Single layers: electron affinity and band gap

Calculated values of electron affinity and band gap for 11 single layers follow. All runs used optB88-vdW in CP2K.

| crystal | electron affinity (eV) | band gap (eV) |
|---|---|---|
| Hf2TiS6 | 5.9 | 0.650 |
| WMoO4 | 5.8 | 1.087 |
| GeSnS4 | 5.8 | 0.936 |
| HfSe2 | 5.1 | 0.728 |
| SbAsTe2Se | 4.4 | 0.722 |
| Sb2Te3 | 3.7 | 0.718 |
| ZrHf4TiS12 | 5.8 | 0.899 |
| Bi5SbTe9 | 4.6 | 0.893 |
| SrBiS2F | 4.5 | 0.937 |
| SnO2 | 6.5 | 2.347 |
| Pb2SeS | 3.1 | 1.554 |

SnO2 has the largest band gap in the table (2.347 eV), and Hf2TiS6 has the smallest (0.650 eV). The electron affinity does not follow the band gap in any clear way here. HfSe2 (0.728 eV) and Sb2Te3 (0.718 eV) nearly match in band gap. In electron affinity they differ clearly, 5.1 eV against 3.7 eV.